A table of change in volume per atom and density of states near the Fermi level for point defects in crystals that contain tantalum

The following table gives 8 point defects in crystals that contain tantalum together with their change in volume per atom and density of states near the Fermi level, as obtained from r2SCAN calculations run in VASP.

```
crystal     crystal structure                      defect  change in volume (%)  DOS within 0.4 eV of the Fermi level (states/eV per atom)
TaNb3N4                  Imm2                    8.33% Bi                  2.44                                                      0.134
TaNbS8                   P422                    6.25% Se                  1.08                                                      0.219
ZrTa2C3                  Pmmn                     16.7% N                 −1.05                                                      0.279
TaNb3As2P2                 C2                      25% Se                  1.30                                                      0.298
Zr3Hf2TaN6               P3m1                      25% Nb                 −0.65                                                      0.315
TiTaSi2                  R-3m                    14.3% Zr                  1.01                                                      0.496
Ti3TaSi4                 Pmmm                    12.5% Sn                  4.62                                                      0.542
Ta                        bcc  Nb-doped, cell of 32 atoms                 −0.02                                                      1.292
```

We looked for a connection between density of states near the Fermi level and change in volume per atom in these data but found none that is clear. Taking the mean density of states near the Fermi level of the 3 crystals that contain niobium gives 0.217 states/eV per atom, and the same mean for all the others gives 0.585 states/eV per atom. The density of states near the Fermi level ranges from 0.134 states/eV per atom for TaNb3N4 with 8.33% Bi up to 1.292 states/eV per atom for Nb-doped Ta.